This table holds calculated density, maximum zone-centre phonon frequency without LO shift and minimum optical phonon frequency for 15 crystals of space group I-4m2. The method is PET-OMat-S, the program UPET 0.3.1.

| crystal | density (g/cm³) | max. phonon at Γ, no LO shift (cm⁻¹) | min. optical phonon at Γ (cm⁻¹) |
|---|---|---|---|
| CoNiCu2 | 9.004 | 270.87 | 187.2 |
| Nb4CN2 | 7.856 | 604.55 | 147.8 |
| HfTiCoSi2 | 7.513 | 507.35 | 107.6 |
| Hg5Te2S3 | 7.322 | 225.32 | 16.4 |
| NbMnC | 7.016 | 768.11 | 149.7 |
| CdNi4HgO8 | 6.869 | 614.27 | 85.2 |
| Ca2LaTaN4 | 6.508 | 615.62 | −340.9 |
| HfVO4 | 6.338 | 655.14 | −132.1 |
| V2GeTe4 | 6.182 | 209.61 | −40.6 |
| Ga2GeTe4 | 6.007 | 195.52 | −96.0 |
| ErVO4 | 5.760 | 680.21 | −452.7 |
| AlGa2In2As5 | 4.927 | 346.83 | 46.0 |
| CaMnFeP2 | 4.804 | 422.59 | 189.4 |
| Al2InAsN2 | 4.704 | 529.29 | 122.7 |
| AlB2AsP2 | 3.351 | 680.26 | 158.7 |

The density does not follow the maximum zone-centre phonon frequency without LO shift in any clear way here. The density is highest for CoNiCu2 and lowest for AlB2AsP2, at 9.004 g/cm³ and 3.351 g/cm³. Negative entries in the table denote imaginary frequencies. Where one appears, the structure is not stable in this form.